The table lists the distance to the site's neighbours and density of states near the Fermi level of 15 point defects in crystals that contain gold, calculated with r2SCAN in VASP.

```
crystal    crystal structure                      defect  mean distance to neighbours (Å)  DOS within 0.4 eV of the Fermi level (states/eV per atom)
SrAu5                 P6/mmm                      25% Cs                           3.5993                                                       0.33
Nb3Au2                I4/mmm   V-doped, cell of 25 atoms                           3.0013                                                       0.64
InAu2Sb                 Pmmn                      25% Pb                           2.9990                                                       0.38
TiAu                  P4/nmm                      25% Ag                           2.9933                                                       0.54
InAu3                   Pmmn                    12.5% Ga                           2.9292                                                       0.29
Au5Sn                    R32                      20% Cu                           2.9073                                                       0.26
Au                       fcc  Nb-doped, cell of 27 atoms                           2.8886                                                       0.45
Cs4Au7Sn2               R-3m  Bi-doped, cell of 26 atoms                           2.8682                                                       0.29
TiAu2                 I4/mmm  Pt-doped, cell of 27 atoms                           2.8033                                                       0.55
LuInAu2              Heusler                    12.5% Al                           2.7898                                                       0.34
Cu5AuSn2                Amm2                      25% As                           2.7655                                                       0.27
AuSn               NiAs type  Ir-doped, cell of 32 atoms                           2.7502                                                       0.39
Cu3Au             Cu3Au type  In-doped, cell of 32 atoms                           2.6727                                                       0.29
ScAuSi                 P-6m2  Ag-doped, cell of 24 atoms                           2.5137                                                       0.38
InAuO2                  R-3m                     12.5% N                           2.1231                                                       0.35
```

Here density of states near the Fermi level and distance to the site's neighbours vary without a clear connection. At the extremes of distance to the site's neighbours stand SrAu5 with 25% Cs with 3.5993 Å and InAuO2 with 12.5% N with 2.1231 Å.